**Volume per atom, formation energy and maximum atomic spin moment of crystals of space group Pmm2**

Here we consider 10 crystals of space group Pmm2 and report their volume per atom, formation energy and maximum atomic spin moment, which were calculated at the PBE level with the unnamed code.

```
crystal       volume per atom (Å³)  formation energy (eV/atom)  max. spin moment of an atom (μB)
In4Co5NiAgPd                17.113                       0.178                              1.39
Ta3Mn3Sb2                   16.669                       0.111                              2.38
MnFeNi5Pt                   11.960                      -0.146                              3.36
MnFe2Pd7Pt2                 14.850                      -0.173                              3.86
Ti2TaCo8Ni                  11.846                      -0.271                              1.13
Fe3Co3P4                    11.725                      -0.449                              1.51
HfTaAl4Co6                  12.965                      -0.474                              0.61
TiTaAl4Co6                  12.496                      -0.506                              0.61
Zr2HfVO8                    11.017                      -3.018                              0.88
Zr11VO24                    11.450                      -3.278                              0.73
```

In terms of formation energy, the table spans from Zr11VO24, at -3.278 eV/atom, up to In4Co5NiAgPd, at 0.178 eV/atom. On the whole, the formation energy is higher where the volume per atom is larger, although the trend is not strict. An example of an exception is provided by HfTaAl4Co6 and MnFeNi5Pt. The volume per atom is larger for HfTaAl4Co6 (12.965 Å³) than for MnFeNi5Pt (11.960 Å³), but the formation energy is lower for HfTaAl4Co6, at -0.474 eV/atom against -0.146 eV/atom.